The table lists the volumes per atom of 8 crystals with the rock-salt structure that contain sulfur, calculated with PBEsol in the unnamed plane-wave code. The mean atomic mass in the table follows from the formula rather than from the calculations.

```
crystal  volume per atom (Å³)  mean atomic mass (u)
BeS                      12.1                 20.54
CuS                      13.8                 47.80
IrS                      14.5                112.14
MnS                      14.8                 43.50
HgS                      20.2                116.33
ZnS                      15.8                 48.72
CdS                      19.7                 72.23
LaS                      24.5                 85.48
```

The volume per atom ranges from 12.1 Å³ for BeS to 24.5 Å³ for LaS. As a rule, the volume per atom is larger where the mean atomic mass is higher. The tendency does not hold for IrS and ZnS. Although IrS has a higher mean atomic mass (112.14 u against 48.72 u), its volume per atom is smaller than that of ZnS (14.5 Å³ against 15.8 Å³). In the series ZnS 15.8 Å³, CdS 19.7 Å³, HgS 20.2 Å³, only one element changes, moving down its group, and the volume per atom increases at every step.